Each row of the table is one of 6 carbon vacancies. The columns give outward shift of the neighbours, defect formation energy and maximum shift of a host atom, calculated with PBEsol and the program Quantum ESPRESSO.

| crystal | crystal structure | defect | mean outward shift of neighbours (Å) | defect formation energy (eV) | max. shift of a host atom (Å) |
|---|---|---|---|---|---|
| ZrNbCN | P4/mmm | C vacancy, cell of 31 atoms | 0.10 | 0.24 | 0.1 |
| Ti3WC4 | R-3m | C vacancy (next to 6 Ti), cell of 31 atoms | 0.07 | 0.92 | 0.1 |
| ZrHfC2 | Pmmn | C vacancy (next to 2 Hf and 4 Zr), cell of 31 atoms | 0.07 | 1.23 | 0.1 |
| ZrSiC2 | P3m1 | C vacancy (site 4 of 8), cell of 47 atoms | -0.12 | 1.27 | 0.1 |
| TiC | P6_3/mmc | C vacancy, cell of 31 atoms | 0.05 | 1.68 | 0.1 |
| Zr2Hf2C3 | R3m | C vacancy (site 2 of 3), cell of 27 atoms | 0.06 | 2.05 | 0.1 |

For the C vacancy in ZrNbCN the outward shift of the neighbours is 0.10 Å, the largest value in the table. For the C vacancy in ZrSiC2 it is -0.12 Å, the smallest value. The defect formation energy and the outward shift of the neighbours are roughly opposed here. A higher defect formation energy generally comes with a smaller outward shift of the neighbours. An exception to the trend: the C vacancy in Zr2Hf2C3 has a higher defect formation energy than the C vacancy in ZrSiC2 (2.05 eV against 1.27 eV), but a larger outward shift of the neighbours (0.06 Å against -0.12 Å).